Using VASP, the band gap and effective electron mass of the 7 crystals of four elements collected in this table were computed with r2SCAN. For every crystal, the structure entering these calculations had first been relaxed with LDA. As for the mean atomic mass, it is fixed by the formula and does not depend on the calculations.

```
crystal	structure	band gap (eV)	mean atomic mass (u)	electron mass (mₑ)
ZrSnPb2O6	P4mm	2.816	72.0	0.34
LuTaGe2O6	Fm-3m	1.815	59.7	0.29
BaSrZr2O6	P4/mmm	3.905	50.3	0.49
Ge4SN4O	Cm	3.233	39.5	0.29
Ca2ZrSnO6	P4/mmm	4.549	38.6	0.38
Mg2TiSn3O10	Cm	3.435	38.3	0.56
CaMgSi2O6	C2/c	6.133	21.7	0.45
```

Across the table, the band gap ranges from 1.815 eV for LuTaGe2O6 to 6.133 eV for CaMgSi2O6. In most cases, a larger band gap goes together with a lower mean atomic mass. One deviation concerns ZrSnPb2O6 and LuTaGe2O6, where the band gap is larger for ZrSnPb2O6 (2.816 eV, compared with 1.815 eV for LuTaGe2O6) but the mean atomic mass of ZrSnPb2O6 (72.0 u) is higher than that of LuTaGe2O6 (59.7 u).